## Calculated net spin moment per atom and formation energy for crystals of space group C2/m

With PBEsol in Quantum ESPRESSO 7.5, the net spin moment per atom and formation energy were calculated for 13 crystals of space group C2/m. The results are listed in the table. The mean atomic mass was not calculated here. It is given by the chemical formula alone.

```
crystal    net moment per atom (μB)  formation energy (eV/atom)  mean atomic mass (u)
FeCo2                           1.9                      0.0365                    58
CoNi6                           0.8                     −0.0060                    59
Fe9CoPt2                        2.2                     −0.0301                    79
MnFe3Ni8                        1.4                     −0.0463                    58
Fe3Ni8Rh                        1.2                     −0.0750                    62
Fe4Ni3Pt                        1.6                     −0.1001                    74
Mn5S8                           0.1                     −0.6604                    41
MnCuO2                          1.0                     −1.2112                    38
Nb2CoO6                         0.3                     −2.2045                    38
La2FeS2O2                       0.6                     −2.2801                    61
Ca2Mn3O8                        0.7                     −2.2906                    29
V3MoO8                          0.3                     −2.3258                    31
Ti2NbVO8                        0.2                     −2.8500                    31
```

When the crystals are compared, a larger net spin moment per atom is usually matched by a higher formation energy. Fe4Ni3Pt is an exception. Its net spin moment per atom is larger than that of CoNi6 (1.6 μB against 0.8 μB). Yet its formation energy, −0.1001 eV/atom, is lower than that of CoNi6, −0.0060 eV/atom. The formation energy ranges from −2.8500 eV/atom for Ti2NbVO8 to 0.0365 eV/atom for FeCo2.